Calculated values of mean nearest-neighbour distance, elastic constant C44, formation energy and bulk modulus for 10 crystals of two elements are collected in the table. The calculations used r2SCAN in the unnamed plane-wave code.

```
crystal           mean nearest-neighbour distance (Å)  C44 (GPa)  formation energy (eV/atom)  bulk modulus (GPa)
TiC (rock salt)                                2.1638      190.8                       -1.04               263.4
Ta3Al5 (P4/mmm)                                2.7970      111.3                       -0.28               152.0
TaMo2 (I4/mmm)                                 2.7452      100.6                       -0.18               252.5
MoSn2 (P6_222)                                 2.8973       77.3                        0.22               135.9
Ru2W (P-3m1)                                   2.5987       68.9                        0.21               308.0
Si3Ge (P3m1)                                   2.3706       52.1                        0.02                90.8
LaAs (rock salt)                               3.1006       33.0                       -1.85                69.9
TiW2 (I4/mmm)                                  2.7111       30.4                       -0.03               221.9
Mg3As2 (P-3m1)                                 2.6633       26.9                       -0.77                58.6
LaAg2 (P6/mmm)                                 2.9593       19.8                       -0.29                58.3
```

In most cases, the bulk modulus is higher where the elastic constant C44 is higher. Ta3Al5 runs against this: its elastic constant C44 is higher than that of Ru2W (111.3 GPa against 68.9 GPa), yet its bulk modulus, 152.0 GPa, is lower than the 308.0 GPa of Ru2W.

In MoSn2 versus TiW2 the tendency breaks down too. Although MoSn2 has the higher elastic constant C44, at 77.3 GPa against 30.4 GPa, the bulk modulus of MoSn2 (135.9 GPa) is lower than that of TiW2 (221.9 GPa). The bulk modulus is highest for Ru2W (308.0 GPa) and lowest for LaAg2 (58.3 GPa).